**Survey of formation energy, mean nearest-neighbour distance and density in crystals of three elements**

Using SevenNet 0.13.0 with SevenNet-0, we computed the formation energy, mean nearest-neighbour distance and density for a set of 10 crystals of three elements, listed in the table that follows. The column with the mean atomic mass needs no calculation, since it follows from the chemical formula.

```
crystal	structure	formation energy (eV/atom)	mean nearest-neighbour distance (Å)	mean atomic mass (u)	density (g/cm³)
LuAlO3	R3c	-3.35	1.9489	49.99	8.046
Al4As3P	Pm-3m	-0.26	2.6234	45.46	4.181
TiTaC	R3m	-0.70	2.1365	80.28	9.865
NaHO	R3m	-1.32	1.4076	13.33	2.101
Si2Ge3Pb	Imm2	0.12	2.5001	80.21	5.206
BaGaSn4	P3m1	-0.32	3.0945	113.65	6.348
MgNb2O6	P-42_1m	-2.62	1.9499	34.01	4.681
Mg2Ni3P	R-3m	-0.50	2.4244	42.61	5.478
TiRu3O8	Immm	-1.49	1.9746	39.92	6.115
Pb2SeS	Pmm2	-0.55	2.9981	131.36	7.600
```

The formation energy and the mean nearest-neighbour distance follow each other fairly well. A higher formation energy usually means a larger mean nearest-neighbour distance. An exception to this trend shows up with NaHO and MgNb2O6. Although NaHO has the higher formation energy of the two (-1.32 eV/atom against -2.62 eV/atom), its mean nearest-neighbour distance is smaller, at 1.4076 Å against 1.9499 Å. Si2Ge3Pb does not follow the tendency either. Its formation energy of 0.12 eV/atom is higher than the -0.32 eV/atom of BaGaSn4, while its mean nearest-neighbour distance of 2.5001 Å is smaller than that of BaGaSn4, which is 3.0945 Å.